This table holds the effective electron mass and refractive index at 193 nm for 13 crystals that contain oxygen. None of it is measured: the numbers were computed with r2SCAN+rVV10, using VASP.

```json
[
  {"crystal": "In2Ge2O5 (P-3m1)", "electron mass (mₑ)": 0.2, "refractive index at 193 nm": 1.40},
  {"crystal": "PdGeO3 (C2/m)", "electron mass (mₑ)": 1.3, "refractive index at 193 nm": 1.51},
  {"crystal": "MoO3 (P2_1/m)", "electron mass (mₑ)": 1.1, "refractive index at 193 nm": 1.56},
  {"crystal": "SnPb5O8 (P-1)", "electron mass (mₑ)": 0.9, "refractive index at 193 nm": 1.58},
  {"crystal": "Mg2ZnSn3O6 (Pm)", "electron mass (mₑ)": 0.5, "refractive index at 193 nm": 1.80},
  {"crystal": "CO2 (Cmce)", "electron mass (mₑ)": 0.7, "refractive index at 193 nm": 1.81},
  {"crystal": "Sc2Ge2O5 (P-3m1)", "electron mass (mₑ)": 0.6, "refractive index at 193 nm": 1.86},
  {"crystal": "Ge2O3 (R-3)", "electron mass (mₑ)": 1.1, "refractive index at 193 nm": 1.92},
  {"crystal": "PbO (Pbcm)", "electron mass (mₑ)": 0.3, "refractive index at 193 nm": 1.95},
  {"crystal": "Lu2Ge2O5 (P-3m1)", "electron mass (mₑ)": 0.4, "refractive index at 193 nm": 1.97},
  {"crystal": "ScFeO3 (P4mm)", "electron mass (mₑ)": 4.0, "refractive index at 193 nm": 2.04},
  {"crystal": "Mg2ZnGe3O6 (Pm)", "electron mass (mₑ)": 0.5, "refractive index at 193 nm": 2.21},
  {"crystal": "Ba2HfTiO6 (P4/mmm)", "electron mass (mₑ)": 0.7, "refractive index at 193 nm": 2.49}
]
```

In this table, the effective electron mass and the refractive index at 193 nm show no clear relation to each other. The refractive index at 193 nm ranges from 1.40 for In2Ge2O5 up to 2.49 for Ba2HfTiO6.